This page collects calculated density and volume per atom for 7 crystals that contain manganese. The calculations were carried out in VASP 6.6.1 at the revPBE level. The mean atomic mass column is obtained from the formula alone, not from the calculations.

| crystal | density (g/cm³) | mean atomic mass (u) | volume per atom (Å³) |
|---|---|---|---|
| MnAs (NiAs type) | 6.43 | 65 | 16.8 |
| MnO (rock salt) | 5.16 | 35 | 11.4 |
| MnS (zinc blende) | 4.59 | 43 | 15.7 |
| SrMn2P2 (P-3m1) | 4.58 | 52 | 18.8 |
| MnS (rock salt) | 4.11 | 43 | 17.6 |
| MnF2 (rutile) | 3.64 | 31 | 14.1 |
| MnSb (NiAs type) | 6.98 | 88 | 21.0 |

A tendency can be seen for the mean atomic mass to be higher in crystals whose density is higher. This does not hold for every pair. MnO has a higher density than SrMn2P2 (5.16 g/cm³ against 4.58 g/cm³), but a lower mean atomic mass (35 u against 52 u). Although the atoms of SrMn2P2 are heavier on average, SrMn2P2 has the lower density. The explanation lies in the volume per atom, which is 18.8 Å³ for SrMn2P2 and 11.4 Å³ for MnO. Density being mass per volume, the extra room more than makes up for the higher mass.